Films with (11-20) faces: calculated electron affinity and band gap

Each row of the table below is one of 14 films with (11-20) faces. The columns give the electron affinity and band gap, which we calculated with PBE in VASP 6.6.1. The structures used here came from an earlier relaxation with LDA.

```
crystal	crystal structure	film	electron affinity (eV)	band gap (eV)
SbAs(11-20)	R3m	6.1 Å	4.408	0.2
MgSnN2(11-20)	R3m	10.1 Å	4.655	0.2
MgSnTeS(11-20)	R3m	18.3 Å	3.658	0.5
YSc2AlN4(11-20)	R3m	7.9 Å	2.517	0.6
GaInSb2(11-20)	R3m	8.9 Å	3.857	0.7
YScAlN3(11-20)	P3m1	7.9 Å	2.394	0.7
GaInN2(11-20)	–	8 Å, In at the surface	4.485	0.8
Si2Ge3Sn(11-20)	P3m1	8.0 Å, H-capped	3.332	1.2
SiGe2Sn(11-20)	P3m1	8.2 Å, H-capped	3.399	1.3
MgSnSeS(11-20)	R3m	3.9 Å	2.860	2.3
Al2CO(11-20)	P-6m2	6.9 Å	2.838	2.4
NaNbO3(11-20)	R3c	10.8 Å	3.863	2.7
MgGeO3(11-20)	R-3	4.9 Å	4.009	2.8
LiNbO3(11-20)	R3c	10.1 Å	3.779	3.2
```

We also compared the electron affinity with the band gap, but in this table the two showed no clear relation. The electron affinity alone did not fix the band gap. For example, GaInSb2(11-20) (3.857 eV) and NaNbO3(11-20) (3.863 eV) were very close in electron affinity, but their band gap values, 0.7 eV and 2.7 eV, were clearly apart.